Calculated values of formation energy and maximum atomic spin moment are given below for 10 crystals of two elements. All were obtained with PBE in GPAW.

| crystal | structure | formation energy (eV/atom) | max. spin moment of an atom (μB) |
|---|---|---|---|
| GaFe3 | P6_3/mmc | -0.11 | 2.3 |
| Ga2Fe | P4/mmm | -0.10 | 1.9 |
| Ni3Pd2 | Immm | 0.04 | 0.8 |
| FeNi | CsCl type | 0.08 | 2.8 |
| MnCu5 | P2/m | 0.08 | 3.3 |
| CoPd | WC type | 0.09 | 2.0 |
| Co3Cu | Cu3Au type | 0.13 | 1.7 |
| Mg2Co | CdI2 type | 0.24 | 1.3 |
| Co3Ag | I4/mmm | 0.35 | 1.8 |
| Fe4P | P-43m | 0.54 | 2.0 |

No clear relation between the formation energy and the maximum atomic spin moment is found in this table. Values of the formation energy range from -0.11 eV/atom for GaFe3 to 0.54 eV/atom for Fe4P.